The following table summarises densities of states near the Fermi level for 11 crystals that contain hafnium. The values were computed in ABINIT at the PBEsol level. The mean atomic mass follows directly from the formula of each crystal and is not a calculated result.

| crystal | structure | DOS within 0.2 eV of the Fermi level (states/eV per atom) | mean atomic mass (u) |
|---|---|---|---|
| HfTa2C3 | I4/mmm | 0.286 | 96.07 |
| HfMoC | P3m1 | 0.671 | 95.48 |
| HfB | rock salt | 0.537 | 94.65 |
| Hf4NbC5 | I4/mmm | 0.209 | 86.69 |
| HfNb2WN4 | Pmm2 | 0.206 | 75.52 |
| HfMo3N4 | P-6m2 | 0.513 | 65.30 |
| HfTiMoN3 | P3m1 | 0.479 | 60.72 |
| HfNbO4 | P-4m2 | 0.641 | 55.90 |
| Sr2HfRuO6 | I4/m | 0.265 | 55.08 |
| HfSi3Ge2C2 | P3m1 | 0.342 | 54.00 |
| HfTi3N4 | P4/mmm | 0.403 | 47.26 |

No consistent tendency linking the mean atomic mass to the density of states near the Fermi level is observed in the table. At the ends of the range of the density of states near the Fermi level stand HfMoC (0.671 states/eV per atom) and HfNb2WN4 (0.206 states/eV per atom). Nearly equal values of the mean atomic mass are found for HfTa2C3 and HfB (96.07 u, 94.65 u), but the density of states near the Fermi level is clearly different (0.286 states/eV per atom against 0.537 states/eV per atom).